### Change in volume per atom and maximum gap near the Fermi level computed for point defects in crystals that contain gallium

Calculations with PBEsol in VASP 6.6.1 give the change in volume per atom and maximum gap near the Fermi level of the 20 point defects in crystals that contain gallium shown in the table.

```
crystal      crystal structure                                                             defect  change in volume (%)  max. gap near the Fermi level (eV)
GaAlP2                    P3m1                                          C-doped, cell of 36 atoms                 -2.97                                1.37
AlGaInSb3                 Imm2                                                           6.67% Ge                 -1.65                                0.21
Al2GaIn5N8                  Cm                                                             10% Ge                 -1.28                                0.53
Al3Ga2InAs6                 Pm                                         Zn-doped, cell of 24 atoms                 -0.44                                0.75
Al2Ga2As3P                  Pm                                                           8.33% Si                 -0.12                                0.67
GaInP2                   I-42d                                         Al-doped, cell of 32 atoms                  0.15                                1.17
AlGa2In3N6                  Cm                                                            5.56% C                  0.53                                0.27
AlGaIn2O6                   Cm                                         Sn-doped, cell of 30 atoms                  0.66                                1.13
AlGa2N3                   P3m1                                                           16.7% Zn                  0.78                                2.27
GaAs                     I-4m2  Cd-doped, −3% biaxial strain in the (001) plane, cell of 32 atoms                  0.86                                0.41
Ga3As2P                     Cm                                                           5.56% Cd                  1.02                                0.59
AlGa3O6                     Cm                                                           16.7% Zn                  1.12                                2.60
GaAl3N4                  P-42m  Sn-doped, −3% biaxial strain in the (001) plane, cell of 32 atoms                  1.40                                2.97
AlGaInN3                  P3m1                                         Ge-doped, cell of 24 atoms                  1.50                                0.38
ScGa2InO6                   R3                                                            16.7% N                  1.94                                1.65
Al2Ga5As6P                 R3m                                         Te-doped, cell of 42 atoms                  2.24                                0.58
Ga3AsP2                   P3m1                                         Sn-doped, cell of 24 atoms                  2.85                                0.74
Sc2GaN3                  P-3m1                                         Cd-doped, cell of 24 atoms                  2.94                                0.70
Ga2O3                     C2/m                                                           8.33% Sn                  3.52                                1.57
Ga4InN5                    I-4                                         Se-doped, cell of 30 atoms                  6.03                                0.86
```

At one end of the change in volume per atom range stands Se-doped Ga4InN5 with 6.03 %. At the other end stands C-doped GaAlP2 with -2.97 %. Plotting the change in volume per atom against the maximum gap near the Fermi level for these entries gives no recognizable trend. For the 12 entries that contain aluminium, the change in volume per atom averages 0.15 %. For all other entries it averages 2.41 %.